This table holds calculated density of states near the Fermi level, volume per atom and density for 13 crystals of space group R-3m, obtained with revPBE in SIESTA.

```
crystal,DOS within 0.2 eV of the Fermi level (states/eV per atom),volume per atom (Å³),density (g/cm³)
Ba2N,0.514,34.912,4.6
InTl,0.541,30.626,8.7
SrAg4Bi2,0.154,26.297,8.5
Ca2N,0.284,24.263,2.1
CaSi2,0.223,22.947,2.3
SrAg4As2,0.082,22.417,7.1
ZrTaGe2,0.554,19.718,8.8
ZrCu,1.120,18.441,7.0
FeRuSi4,0.571,14.299,5.2
CoRuSi4,0.322,14.231,5.3
AlNi,0.420,12.682,5.6
ScTaC2,0.144,11.895,8.7
Zr2Nb2MoC5,0.341,11.880,7.3
```

ZrCu had the highest density of states near the Fermi level, 1.120 states/eV per atom, and SrAg4As2 the lowest, 0.082 states/eV per atom. Across the table, the density gave no clear indication of the density of states near the Fermi level. With almost equal density (7.1 g/cm³ for SrAg4As2, 7.0 g/cm³ for ZrCu), the two differed clearly in density of states near the Fermi level, at 0.082 states/eV per atom and 1.120 states/eV per atom.